Volume per atom and density for a set of elemental crystals

With RPBE+D3 in VASP 6.6.1, the volume per atom and density were calculated for 10 elemental crystals. The table collects the results.

<table>
<tr><th>crystal</th><th>volume per atom (Å³)</th><th>density (g/cm³)</th></tr>
<tr><td>Ge (diamond)</td><td>23.80</td><td>5.07</td></tr>
<tr><td>Mg (hcp)</td><td>23.41</td><td>1.72</td></tr>
<tr><td>Ge (P4_32_12)</td><td>21.70</td><td>5.56</td></tr>
<tr><td>Au (fcc)</td><td>18.12</td><td>18.05</td></tr>
<tr><td>Ag (fcc)</td><td>18.00</td><td>9.95</td></tr>
<tr><td>Al (fcc)</td><td>16.13</td><td>2.78</td></tr>
<tr><td>Si (P6/mmm)</td><td>14.82</td><td>3.15</td></tr>
<tr><td>V (bcc)</td><td>12.91</td><td>6.55</td></tr>
<tr><td>B (Pmmn)</td><td>8.54</td><td>2.10</td></tr>
<tr><td>C (P6_3/mmc)</td><td>5.72</td><td>3.49</td></tr>
</table>

Sorting the entries by density does not put them in any recognisable order of volume per atom. The density of a crystal equals its mean atomic mass over its volume per atom. In units of u and Å³, this ratio times 1.6605 is the density in g/cm³. Of all entries, Ge (diamond) has the largest volume per atom (23.80 Å³) and C the smallest (5.72 Å³).